For 6 crystals of space group Amm2 the table gives maximum atomic spin moments. The numbers were calculated with AM05, run in VASP. A note on structures. These were relaxed with PBE before the calculations here. Do not count the mean atomic mass among the results. You can work it out from the formula.

```
crystal      mean atomic mass (u)  max. spin moment of an atom (μB)
Mn3Au3Sn2                  124.14                              3.69
Fe2CoPt                     91.43                              2.79
Al3CoCuRu                   50.75                              0.30
Mn3CuAu2Sn2                107.47                              3.33
Mn3Cu3Sn2                   74.11                              2.80
V3Ge4Pb                     81.32                              1.19
```

Start with the extremes. Mn3Au3Sn2 has the largest maximum atomic spin moment in the table, at 3.69 μB. Al3CoCuRu has the smallest, at 0.30 μB. A rough rule holds in this set. A larger maximum atomic spin moment tends to come with a higher mean atomic mass. Treat it as a tendency only. Here is a case that breaks the rule. Mn3Cu3Sn2 has a maximum atomic spin moment of 2.80 μB, Fe2CoPt one of 2.79 μB. So the maximum atomic spin moment is larger for Mn3Cu3Sn2. Its mean atomic mass is 74.11 u, though, and that is lower than 91.43 u for Fe2CoPt.